Table of work function and mean nearest-neighbour distance for films that contain silicon

Calculations with PBEsol in the unnamed plane-wave code gave the work function and mean nearest-neighbour distance of the 12 films that contain silicon listed here.

```
crystal             crystal structure                     film  work function (eV)  mean nearest-neighbour distance (Å)
NbW2SiGe5(010)                     Cm                    7.0 Å                 4.4                                 2.59
Ta10Ni2Si3(101)                     –  10 Å, Ni at the surface                 4.4                                 2.54
VReSi4(100)                      C2/m                   19.1 Å                 4.5                                 2.51
ZrTiSi4(110)                     F222                    4.3 Å                 3.6                                 2.46
ZrTiCoSi2(100)                  I-4m2                    5.6 Å                 4.1                                 2.43
CoNi2IrSi2Ge2(001)                  –   9 Å, Ir at the surface                 4.6                                 2.33
PdSi(010)                        Pnma                    3.5 Å                 4.7                                 2.33
NiPtSi2(010)                   Pmc2_1                   11.6 Å                 4.8                                 2.31
Ni3Si(311)                 Cu3Au type                    5.2 Å                 4.7                                 2.31
Co2NiRuSi4(001)                     –   9 Å, Ni at the surface                 4.7                                 2.30
Si3Ge4C(11-20)                    R3m                    9.4 Å                 4.7                                 2.21
La2SiC3(001)                        –  13 Å, Si at the surface                 5.1                                 1.88
```

Of the crystals listed, La2SiC3(001) had the largest work function, 5.1 eV, and ZrTiSi4(110) had the smallest work function, 3.6 eV. Crystals with a larger mean nearest-neighbour distance tended to have a smaller work function. An exception was NbW2SiGe5(010): its mean nearest-neighbour distance of 2.59 Å was larger than the 2.46 Å of ZrTiSi4(110), yet its work function, 4.4 eV, was larger than that of ZrTiSi4(110), 3.6 eV.